**Films that contain tellurium, electron affinity, surface energy, mean nearest-neighbour distance and minimum direct gap**

15 films that contain tellurium, electron affinity, surface energy, mean nearest-neighbour distance and minimum direct gap. All values calculated with LDA in VASP 6.6.1.

```
crystal           crystal structure    film  electron affinity (eV)  surface energy (J/m²)  mean nearest-neighbour distance (Å)  minimum direct gap (eV)
Zn5TeS4(100)                  I-4m2   5.8 Å                     4.0                    0.6                                 2.29                    1.345
ZnTe(110)               zinc blende   4.2 Å                     3.2                    0.4                                 2.53                    2.312
Zn2CdTe3(11-20)                P3m1   4.3 Å                     3.4                    0.3                                 2.57                    2.175
Sb4Te3S3(010)                  C2/m   8.2 Å                     4.3                    0.4                                 2.57                    0.815
Sc2GeTe2Se2(100)               Imm2   5.6 Å                     4.4                    0.3                                 2.59                    1.045
Hg2TeSe(11-20)                 P3m1   8.9 Å                     4.6                    0.2                                 2.63                    0.731
AgInTe2(110)                  I-42d   4.5 Å                     4.1                    0.3                                 2.68                    1.570
ZnCd2Hg3Te6(010)                 Cm  13.5 Å                     4.4                    0.3                                 2.69                    0.833
CdTe(10-10)                wurtzite   7.9 Å                     4.1                    0.3                                 2.72                    1.335
MgCdTe2(11-20)                 P3m1   9.1 Å                     3.8                    0.4                                 2.73                    2.042
MgTe(10-10)                wurtzite  15.8 Å                     3.6                    0.4                                 2.73                    2.403
HgCdTe2(11-20)                 P3m1   9.1 Å                     4.2                    0.3                                 2.74                    1.148
CsSc3Au2Te6(110)               C2/m   8.0 Å                     4.4                    0.5                                 2.78                    0.782
Na2Te(111)             antifluorite   8.2 Å                     2.2                    0.2                                 3.05                    2.185
CaTe(110)                 rock salt  11.1 Å                     3.2                    0.8                                 3.05                    1.107
```

Electron affinity ranges from 2.2 eV for Na2Te(111) to 4.6 eV for Hg2TeSe(11-20). The table shows a tendency toward a smaller electron affinity in crystals with a larger minimum direct gap. Compare AgInTe2(110) and CaTe(110): minimum direct gap 1.570 eV against 1.107 eV, electron affinity 4.1 eV against 3.2 eV. Here the larger minimum direct gap comes with an electron affinity that is larger. The same departure occurs for Sc2GeTe2Se2(100) relative to Sb4Te3S3(010): with minimum direct gap at 1.045 eV against 0.815 eV, the electron affinity of Sc2GeTe2Se2(100) is larger, at 4.4 eV against 4.3 eV. The 3 crystals that contain mercury have a mean electron affinity of 4.4 eV, the others one of 3.7 eV.